**Calculated density, mean nearest-neighbour distance and band gap of crystals of four elements**

Set: 10 crystals of four elements. Quantities: density, mean nearest-neighbour distance and band gap. Source: LAK calculations in VASP. Mean atomic mass comes from the formula, not from the calculations.

```
crystal            density (g/cm³)  mean nearest-neighbour distance (Å)  mean atomic mass (u)  band gap (eV)
ZnAlGaSe4 (I-4)               4.49                                 2.43                    68          2.770
Ti2SiGeO8 (Imm2)              4.65                                 1.85                    27          2.080
ZnCd3Se2S2 (P3m1)             4.83                                 2.56                    78          1.351
AlGa2InSb4 (Pmm2)             4.93                                 2.73                    96          0.319
Ba2LaNbO6 (Fm-3m)             5.88                                 2.28                    60          3.555
Sr2AgSbO6 (I4/m)              6.03                                 2.13                    50          0.923
Ba3Ti2SnO9 (Cmmm)             6.28                                 2.18                    51          2.688
TiPbSO2 (P4/mmm)              6.68                                 2.26                    64          0.703
ScNbPb2O6 (Amm2)              7.41                                 2.06                    65          3.161
InAuPd3Sn (P3m1)             11.23                                 2.81                   125          0.000
```

- The mean nearest-neighbour distance spans from 1.85 Å for Ti2SiGeO8 to 2.81 Å for InAuPd3Sn.
- In most cases, where the mean atomic mass is higher, the mean nearest-neighbour distance is larger.
- Not all pairs follow the trend. ScNbPb2O6 has a higher mean atomic mass than Ba2LaNbO6 (65 u vs. 60 u). Its mean nearest-neighbour distance is smaller, though: 2.06 Å vs. 2.28 Å.